## Outward shift of the neighbours and maximum shift of a host atom of point defects in crystals that contain nickel

I ran PET-OMAD-S calculations in UPET for 9 point defects in crystals that contain nickel. The table gives the resulting outward shift of the neighbours and maximum shift of a host atom for each of them.

\begin{tabular}{lrrrr}
\hline
crystal & crystal structure & defect & mean outward shift of neighbours (Å) & max. shift of a host atom (Å) \\
\hline
NiCuPd4Sn2 & Pmmm & Sn vacancy, cell of 31 atoms & 0.0 & 0.141 \\
Ti3NiSi4 & Pm & Ti vacancy (8-fold site), cell of 31 atoms & -0.2 & 0.799 \\
Mg2Ni3P & R-3m & P-on-Mg antisite, cell of 24 atoms & 0.0 & 0.198 \\
Ti4NiPt3Si8 & Pm & Si vacancy (next to 4 Pt and 2 Ti), cell of 31 atoms & 0.0 & 0.359 \\
Ni3PtSi4 & Amm2 & Ni vacancy (11-fold site), cell of 31 atoms & 0.0 & 0.093 \\
NiTe & NiAs type & Te-on-Ni antisite, +0.5\% biaxial strain in the (0001) plane, cell of 32 atoms & 0.2 & 0.256 \\
Co2NiSi6 & P-3m1 & Co vacancy, cell of 35 atoms & -0.1 & 0.184 \\
Ti2NiPtSi2 & Pmn2\_1 & Pt-on-Ti antisite (11-fold site), cell of 24 atoms & 0.0 & 0.061 \\
SrZrNi4P4 & C2/m & P vacancy (site 1 of 2), cell of 29 atoms & 0.1 & 0.322 \\
\hline
\end{tabular}

The maximum shift of a host atom ranges from 0.061 Å for the Pt-on-Ti antisite in Ti2NiPtSi2 up to 0.799 Å for the Ti vacancy in Ti3NiSi4. The outward shift of the neighbours and maximum shift of a host atom columns show no clear relation to each other. Among the 3 crystals that contain titanium, the maximum shift of a host atom averages 0.406 Å. The remaining crystals average 0.199 Å.